## Crystals of space group C2/c that contain oxygen and their calculated lattice parameter a and lattice parameter b

The table below lists the lattice parameter a and lattice parameter b of 6 crystals of space group C2/c that contain oxygen, calculated with PBEsol in ABINIT 10.8.3.

```
crystal   a (Å)   b (Å)
NaMgBO3  5.0036   8.813
LiMgBO3  4.6827   9.064
YTaO4    6.9368  10.888
LuBiO4   7.1810  10.925
YBiO4    7.2115  11.050
LaBiO4   7.4077  11.492
```

The lattice parameter a tends to be larger where the lattice parameter b is larger, although the trend is not strict. An exception is LiMgBO3: its lattice parameter b (9.064 Å) is larger than that of NaMgBO3 (8.813 Å), yet its lattice parameter a (4.6827 Å) is smaller than that of NaMgBO3 (5.0036 Å). The lattice parameter a is largest for LaBiO4 (7.4077 Å) and smallest for LiMgBO3 (4.6827 Å). The 3 crystals that contain bismuth have a mean lattice parameter a of 7.2667 Å, compared with 5.5410 Å for the remainder.